Summary of change in volume per atom and distance to the site's neighbours for point defects in crystals that contain palladium

Below are the change in volume per atom and distance to the site's neighbours of 9 point defects in crystals that contain palladium. All values were calculated with CHGNet 0.3.0 in the chgnet package.

| crystal | crystal structure | defect | change in volume (%) | mean distance to neighbours (Å) |
|---|---|---|---|---|
| Ni3Pd | Cu3Au type | 8.33% Au | 4.316 | 2.660 |
| LiMgPdSn | F-43m | 25% In | 1.879 | 2.843 |
| HfPdSi | Pnma | 25% As | 1.334 | 2.720 |
| CaPdF6 | R-3 | La-doped, cell of 32 atoms | 1.038 | 2.361 |
| InPd | P4/mmm | 25% Hg, +1% biaxial strain in the (001) plane | 0.128 | 2.867 |
| PdS | P4_2/m | Cu-doped, cell of 32 atoms | -0.082 | 2.349 |
| Pd | fcc | 3.7% Re | -0.462 | 2.732 |
| SrPdAs | P6_3/mmc | Co-doped, cell of 24 atoms | -0.630 | 2.358 |
| SrPd2Ge2 | I4/mmm | Ta-doped, cell of 25 atoms | -3.028 | 3.350 |

The values showed no evident connection between distance to the site's neighbours and change in volume per atom. At the top of the range in change in volume per atom stood Ni3Pd with 8.33% Au with 4.316 %, and at the bottom Ta-doped SrPd2Ge2 with -3.028 %.